### Computed change in volume per atom and distance to the site's neighbours for germanium-doped crystals

We calculated the change in volume per atom and distance to the site's neighbours of 9 germanium-doped crystals with GFN1-xTB in tblite. The results are collected in the table.

| crystal | crystal structure | defect | change in volume (%) | mean distance to neighbours (Å) |
|---|---|---|---|---|
| BAs | zinc blende | Ge-doped, cell of 32 atoms | 0.60 | 2.068 |
| CoSi2 | fluorite | Ge-doped, cell of 24 atoms | 0.51 | 2.392 |
| In2AsP | P3m1 | Ge-doped, cell of 36 atoms | -0.92 | 2.407 |
| AlP | zinc blende | Ge-doped, cell of 54 atoms | 0.68 | 2.514 |
| Al4AsP3 | R3m | Ge-doped, cell of 32 atoms | 1.03 | 2.525 |
| AlGa5As6 | P3m1 | Ge-doped, cell of 36 atoms | 1.01 | 2.533 |
| Al4InAs2P3 | Imm2 | Ge-doped, cell of 30 atoms | 0.11 | 2.537 |
| Al2Ga2AsP3 | Fmm2 | Ge-doped, cell of 32 atoms | 1.05 | 2.539 |
| AlInP2 | R3m | Ge-doped, cell of 28 atoms | -0.48 | 2.553 |

A plot of the change in volume per atom against the distance to the site's neighbours would show no clear trend for this set. Among these crystals, the change in volume per atom is largest for Ge-doped Al2Ga2AsP3, at 1.05 %, and smallest for Ge-doped In2AsP, at -0.92 %.